# Maximum atomic spin moment and density of states near the Fermi level across films with (110) faces that contain nickel

I ran LDA calculations in FLEUR for 8 films with (110) faces that contain nickel. The table gives their maximum atomic spin moment and density of states near the Fermi level. The structures were not relaxed with the method used here. That step was done with PBE.

```
crystal        crystal structure                     film  max. spin moment of an atom (μB)  DOS within 0.2 eV of the Fermi level (states/eV per atom)
Al2CoNi(110)              P4/mmm                    8.2 Å                               0.0                                                       0.52
Fe2CoNi(110)              P4/mmm                    8.2 Å                               2.8                                                       0.94
FeNi(110)                 P4/mmm                    8.9 Å                               2.9                                                       1.02
Ni(110)                      fcc                    9.9 Å                               0.8                                                       1.91
MnAl2Ni(110)              P4/mmm                    7.9 Å                               2.8                                                       0.59
MnFeNi2(110)              P4/mmm                    7.4 Å                               3.8                                                       1.05
Ni3CuPt2(110)                  –  12 Å, Cu at the surface                               0.7                                                       1.66
Ni2PdPt(110)                Pmmm                    6.5 Å                               0.9                                                       1.92
```

Knowing the maximum atomic spin moment of a crystal here tells you little about its density of states near the Fermi level. For the 3 crystals that contain iron, I get a mean maximum atomic spin moment of 3.2 μB. The remaining ones give 1.0 μB.